### Calculated mean nearest-neighbour distance, formation energy and density for crystals that contain silver

Below are mean nearest-neighbour distance, formation energy and density of 7 crystals that contain silver. All values come from PBE calculations run in VASP.

| crystal | structure | mean nearest-neighbour distance (Å) | formation energy (eV/atom) | density (g/cm³) |
|---|---|---|---|---|
| TaAgO3 | R3c | 2.082 | -2.002 | 8.98 |
| RbK2Cr2AgO8 | P-3m1 | 1.957 | -1.815 | 3.48 |
| Al3CoAg | P3m1 | 2.493 | -0.284 | 5.27 |
| Ag2Te | P2_1/c | 2.880 | -0.061 | 8.10 |
| AlCuAg | R3m | 2.625 | -0.039 | 7.22 |
| AgAu | WC type | 2.936 | -0.037 | 14.14 |
| Co3Ag5Ru2 | P-6m2 | 2.638 | 0.202 | 10.26 |

Co3Ag5Ru2 has the highest formation energy (0.202 eV/atom), TaAgO3 the lowest (-2.002 eV/atom). Where the formation energy is higher, the mean nearest-neighbour distance is larger in most cases. Not every pair follows this. For RbK2Cr2AgO8 the formation energy is -1.815 eV/atom, for TaAgO3 it is -2.002 eV/atom, yet the mean nearest-neighbour distance of RbK2Cr2AgO8, at 1.957 Å, is smaller than the 2.082 Å of TaAgO3.